# Calculated electron affinity and minimum direct gap for films with (11-20) faces

Using CP2K 2026.2 with LDA, electron affinity and minimum direct gap were calculated for 9 films with (11-20) faces. The table gives the results. Structures used here were first relaxed at the HSE06 level.

```
crystal             crystal structure    film  electron affinity (eV)  minimum direct gap (eV)
ZrZnN2(11-20)                    P3m1   4.9 Å                     2.9                      1.7
Zn3HgS4(11-20)                   P3m1   3.9 Å                     3.7                      2.4
Ga4InP5(11-20)                    R3m   3.9 Å                     3.9                      2.0
Zn2Cd3Te3S2(11-20)                R3m   6.4 Å                     4.0                      1.6
SnPb3O6(11-20)                    R-3   5.9 Å                     4.1                      1.4
InBiO3(11-20)                     R3c   8.8 Å                     4.1                      2.4
Mg2ZnCdO4(11-20)                 P3m1   8.3 Å                     4.4                      1.4
Al2Ga3SbP4(11-20)                 R3m   5.9 Å                     5.1                      0.2
Y2ZnNiO6(11-20)                   R-3  10.9 Å                     6.0                      0.5
```

In general, the electron affinity falls as the minimum direct gap rises, with a few departures. InBiO3(11-20) and ZrZnN2(11-20) go against this: InBiO3(11-20) has the larger minimum direct gap (2.4 eV against 1.7 eV), yet its electron affinity is larger, 4.1 eV against 2.9 eV.